Listed here are 7 crystals that contain scandium with their isotopically pure lattice thermal conductivity at 300 K, Young's modulus and transverse speed of sound, calculated at the PET-OMAD-S level using UPET. Whether each of these crystals can actually be made is not shown by such calculations. Some are known only on paper.

```
crystal                lattice thermal conductivity at 300 K, single isotopes (W/(m K))  Young's modulus (GPa)  transverse speed of sound (km/s)
ScAl2GaN4 (P2/m)                                                                  10.09                 371.84                              5.54
Sc2AlN3 (P-3m1)                                                                   20.44                 363.23                              5.86
ScAl2InN4 (R-3m)                                                                  11.25                 345.97                              5.02
Sc2Al2InN5 (C2/m)                                                                  7.77                 343.72                              5.13
ScAlInN3 (P3m1)                                                                    9.14                 302.26                              4.49
YSc2InN4 (R-3m)                                                                    9.44                 280.91                              4.38
ScAuSn (half-Heusler)                                                              9.38                 113.20                              2.19
```

The transverse speed of sound is highest for Sc2AlN3 and lowest for ScAuSn, with values of 5.86 km/s and 2.19 km/s. Where one crystal has a higher transverse speed of sound than another, its Young's modulus is in most cases higher too. The tendency does not hold for Sc2AlN3 and ScAl2GaN4. The transverse speed of sound is 5.86 km/s for Sc2AlN3 and 5.54 km/s for ScAl2GaN4, so it is higher for Sc2AlN3, whereas the Young's modulus of Sc2AlN3 (363.23 GPa) is lower than that of ScAl2GaN4 (371.84 GPa).